### Calculated band gaps for crystals of space group P3m1

Below are band gaps of 10 crystals of space group P3m1. None of the values is measured. They were computed in GPAW 26.7.0 with HSE06@PBE. The geometries are r2SCAN-relaxed. The mean atomic mass is not a calculated result. It follows from the formula.

```
crystal      band gap (eV)  mean atomic mass (u)
ZnBeCdSe3              2.0                 70.62
Si2Ge                  1.1                 42.93
GaIn3P4                1.1                 67.26
Ba3SrTaNbO9            5.0                 61.16
SiSn                   0.6                 73.40
HfSi3C4                1.7                 38.85
MgZn3O4                3.0                 35.56
Si5Ge                  1.1                 35.51
Si3Ge                  0.9                 39.22
MgInBiH6               1.0                 39.35
```

In this set, the mean atomic mass does not follow the band gap in any clear way. Of the crystals listed, 5 contain silicon. On average, their band gap is 1.1 eV. For the others it is 2.4 eV.

Whether each crystal can be made is not shown here. Some are purely hypothetical.